The table lists the bulk modulus and transverse speed of sound of 8 crystals of three elements, which we calculate with PET-MAD-S 1.6 in UPET 0.3.1.

| crystal | structure | bulk modulus (GPa) | transverse speed of sound (km/s) |
|---|---|---|---|
| ZrW2N3 | Cmc2_1 | 295.5 | 3.62 |
| WMoB4 | P-6m2 | 262.4 | 4.46 |
| ZrHfN2 | P3m1 | 224.7 | 4.06 |
| TaWO3 | Cm | 220.8 | 3.03 |
| ZrWO4 | Pc | 208.9 | 3.10 |
| Hf4BC3 | Pm-3m | 198.9 | 3.59 |
| Ca2AuP | Heusler | 53.5 | 2.32 |
| CsLi2Cl3 | Cmcm | 12.2 | 1.64 |

WMoB4 has the highest transverse speed of sound in the table (4.46 km/s), and CsLi2Cl3 has the lowest transverse speed of sound (1.64 km/s). In most cases a higher transverse speed of sound comes with a higher bulk modulus. A comparison of Hf4BC3 and TaWO3 runs against this tendency. Hf4BC3 has the higher transverse speed of sound of the two (3.59 km/s against 3.03 km/s), while its bulk modulus (198.9 GPa) is lower than that of TaWO3 (220.8 GPa).